Crystals of space group I4mm that contain antimony, with calculated mean nearest-neighbour distance, formation energy and density

The table below lists mean nearest-neighbour distance, formation energy and density for 8 crystals of space group I4mm that contain antimony, calculated with PBEsol in VASP 6.6.1. The column for mean atomic mass is obtained from the formula of each crystal and not from the calculations.

| crystal | mean nearest-neighbour distance (Å) | formation energy (eV/atom) | density (g/cm³) | mean atomic mass (u) |
|---|---|---|---|---|
| In4Bi3Sb | 3.07 | -0.0029 | 8.697 | 151 |
| Ni6SbS2 | 2.27 | -0.2974 | 7.703 | 60 |
| Sr4BiSb | 3.36 | -0.8360 | 5.083 | 114 |
| TaSbO5 | 1.90 | -1.9441 | 4.890 | 55 |
| Na4Zn4Sb2AsP | 2.74 | -0.3177 | 4.528 | 59 |
| BaFe2SbP | 2.47 | -0.5617 | 6.689 | 80 |
| Sr4Bi3Sb4P | 2.89 | -0.4823 | 6.211 | 125 |
| Cu2Au2SnSb | 2.67 | -0.0841 | 11.701 | 127 |

A higher density mostly goes together with a higher formation energy in this table. An exception is found in Sr4BiSb and Na4Zn4Sb2AsP: the density of Sr4BiSb is higher (5.083 g/cm³ against 4.528 g/cm³), but its formation energy of -0.8360 eV/atom is lower than the -0.3177 eV/atom of Na4Zn4Sb2AsP. The highest formation energy in the table is that of In4Bi3Sb, at -0.0029 eV/atom, and the lowest is that of TaSbO5, at -1.9441 eV/atom.